Here we collect 13 crystals of space group P3m1 that contain carbon and their minimum optical phonon frequency, volume per atom, density and formation energy. Every value was calculated with MACE-MPA-0, using MACE.

| crystal | min. optical phonon at Γ (cm⁻¹) | volume per atom (Å³) | density (g/cm³) | formation energy (eV/atom) |
|---|---|---|---|---|
| Hf5NbC3N3 | 63.5 | 11.8 | 12.4 | -1.37 |
| NbSi3Ge2C2 | 42.0 | 14.5 | 5.0 | 0.06 |
| Ta2Si3C5 | 27.3 | 11.9 | 7.0 | -0.10 |
| TaNbMoC3 | -47.6 | 11.1 | 10.1 | -0.35 |
| NbSi4Ge2C3 | 25.6 | 14.0 | 4.6 | 0.03 |
| NbGaGeC | 29.5 | 17.0 | 6.0 | 0.22 |
| Ti2TaCN2 | 100.3 | 10.5 | 8.3 | -0.98 |
| Si7PbC8 | 58.0 | 11.5 | 4.5 | 0.01 |
| Hf3Cr3C4 | -59.5 | 12.4 | 9.9 | -0.32 |
| Ta3Cr3C4 | 28.3 | 11.0 | 11.3 | -0.29 |
| Ta2Nb3CN4 | 63.7 | 11.1 | 10.6 | -0.89 |
| NbSiSnC | -47.6 | 17.1 | 6.1 | 0.41 |
| V7GeSnC7 | 21.4 | 12.4 | 5.3 | 0.08 |

There is a rough trend that the formation energy is lower where the density is higher. The trend breaks for NbSiSnC and Si7PbC8. NbSiSnC has a density of 6.1 g/cm³ and Si7PbC8 one of 4.5 g/cm³, yet the formation energy is 0.41 eV/atom for NbSiSnC and 0.01 eV/atom for Si7PbC8, so higher for NbSiSnC. If you see a negative frequency in the phonon table, that is an imaginary mode, and it means the structure is not stable in the form given here.